Crystals that contain sulfur: minimum optical phonon frequency, volume per atom, density and maximum zone-centre phonon frequency without LO shift

We calculated the minimum optical phonon frequency, volume per atom, density and maximum zone-centre phonon frequency without LO shift of 9 crystals that contain sulfur. The method was MACE-MPA-0, and the program was MACE.

| crystal | structure | min. optical phonon at Γ (cm⁻¹) | volume per atom (Å³) | density (g/cm³) | max. phonon at Γ, no LO shift (cm⁻¹) |
|---|---|---|---|---|---|
| Zr3HfS8 | P-43m | 11.36 | 20.82 | 4.71 | 352.09 |
| Hf2Si2SeS | P4mm | 92.31 | 17.33 | 8.37 | 294.53 |
| Mo2TeS3 | Ima2 | -31.85 | 20.31 | 5.66 | 360.77 |
| Sc2GaInS6 | R3 | 74.72 | 20.95 | 3.70 | 318.61 |
| W3SO12 | Pmmm | -612.78 | 13.03 | 6.18 | 989.18 |
| Cd2TeS | P4/mmm | -74.64 | 25.08 | 6.36 | 151.00 |
| BaLa3As3S | P-6m2 | 45.92 | 34.48 | 4.88 | 240.93 |
| Mg2HgS3 | P6_3mc | 21.41 | 24.54 | 3.90 | 362.07 |
| Hg5Te2SeS2 | I4mm | -36.83 | 25.68 | 9.06 | 167.20 |

There is an inverse tendency between maximum zone-centre phonon frequency without LO shift and volume per atom. Crystals with a higher maximum zone-centre phonon frequency without LO shift mostly show a smaller volume per atom. Mg2HgS3 and Hf2Si2SeS run against this trend. Mg2HgS3 has the higher maximum zone-centre phonon frequency without LO shift (362.07 cm⁻¹ against 294.53 cm⁻¹). Yet its volume per atom is larger, at 24.54 Å³ against 17.33 Å³. The volume per atom of BaLa3As3S is the largest in this set, at 34.48 Å³. At the other end, W3SO12 has a volume per atom of 13.03 Å³.

Imaginary phonon frequencies appear in the table as negative values. A structure with at least one of them is not stable in this form.